# Crystals of two elements, calculated maximum atomic spin moment and band gap

9 crystals of two elements. Columns: maximum atomic spin moment and band gap. Values calculated with HSE06, run in VASP. Structures relaxed beforehand with r2SCAN+rVV10. Mean atomic mass: taken from the formula, not computed.

| crystal | structure | max. spin moment of an atom (μB) | mean atomic mass (u) | band gap (eV) |
|---|---|---|---|---|
| MnTe2 | P6_3mc | 4.0 | 103.4 | 0.0 |
| VTe2 | P6_3mc | 1.9 | 102.0 | 0.0 |
| VTe2 | P6_3/mmc | 1.5 | 102.0 | 0.4 |
| CoCl2 | CdI2 type | 2.7 | 43.3 | 4.1 |
| CoCl2 | R-3m | 2.7 | 43.3 | 4.1 |
| NiCl2 | R-3m | 1.6 | 43.2 | 4.0 |
| CrCl3 | R-3 | 3.0 | 39.6 | 3.8 |
| VCl3 | R-3 | 1.9 | 39.3 | 2.6 |
| NiO | rock salt | 1.7 | 37.3 | 3.0 |

Checked mean atomic mass against maximum atomic spin moment: no clear connection in these data. Mean atomic mass is almost the same for CoCl2 (CdI2 type) and NiCl2, 43.3 u and 43.2 u. Maximum atomic spin moment differs clearly: 2.7 μB and 1.6 μB.